## Table: band gaps of crystals of two elements

This entry records the band gaps of 16 crystals of two elements. The values came from PBE0 calculations run in VASP 6.6.1. Before these runs, the structures had been relaxed using PBE. Mean atomic masses were taken from the formulas, not from the calculations.

| crystal | structure | mean atomic mass (u) | band gap (eV) |
|---|---|---|---|
| BN | wurtzite | 12.41 | 7.331 |
| ZrO2 | I4_1/amd | 41.07 | 6.272 |
| GeO2 | P4_32_12 | 34.88 | 5.883 |
| MgO | zinc blende | 20.15 | 5.792 |
| MgO | wurtzite | 20.15 | 5.720 |
| CeO2 | fluorite | 57.37 | 4.202 |
| V2O5 | R-3m | 25.98 | 4.084 |
| ZnS | wurtzite | 48.72 | 4.040 |
| Ge3N4 | Fd-3m | 39.13 | 3.911 |
| HgSe | P3_221 | 139.78 | 2.592 |
| GaN | rock salt | 41.87 | 2.334 |
| Si5Ge3 | C2/c | 44.79 | 1.792 |
| YN | rock salt | 51.46 | 1.788 |
| HgTe | P3_221 | 164.09 | 1.754 |
| Si3Ge7 | R3m | 59.27 | 1.531 |
| SiGe3 | P-4m2 | 61.49 | 1.458 |

In most cases, a crystal with a higher mean atomic mass showed a smaller band gap. Against this tendency, the band gap of CeO2 (4.202 eV) was larger than that of GaN (2.334 eV), even though CeO2 had the higher mean atomic mass (57.37 u against 41.87 u). The band gap was largest for BN (7.331 eV) and smallest for SiGe3 (1.458 eV).